The table lists the electron affinity and surface energy of 10 films with (010) faces. All values were calculated with PBEsol in GPAW 26.7.0.

```
crystal,crystal structure,film,electron affinity (eV),surface energy (J/m²)
PtGeO3(010),Cc,17.6 Å,5.429,1.4
Ta2S5(010),Pmmn,7.3 Å,5.352,0.6
Ag2SO4(010),Fddd,8.5 Å,4.861,0.2
Ag2GeTeS2(010),Imm2,17.8 Å,4.810,0.3
Ge2SeS(010),Cm,5.8 Å,4.215,0.4
Sb4Te3Se3(010),C2/m,8.3 Å,4.095,0.4
Sb4AsPS4(010),Cm,3.9 Å,4.072,0.3
ZnCl2(010),Pna2_1,15.6 Å,3.955,0.3
Cs2RbKS6(010),Cm,15.3 Å,3.106,0.2
K3Na2Cl5(010),Immm,9.1 Å,1.350,0.1
```

The electron affinity ranges from 1.350 eV for K3Na2Cl5(010) to 5.429 eV for PtGeO3(010). Crystals with a higher surface energy mostly have a larger electron affinity as well. The trend has exceptions. One is Sb4Te3Se3(010). Its surface energy is 0.4 J/m², above the 0.2 J/m² of Ag2SO4(010). But its electron affinity, 4.095 eV, is smaller than the 4.861 eV of Ag2SO4(010).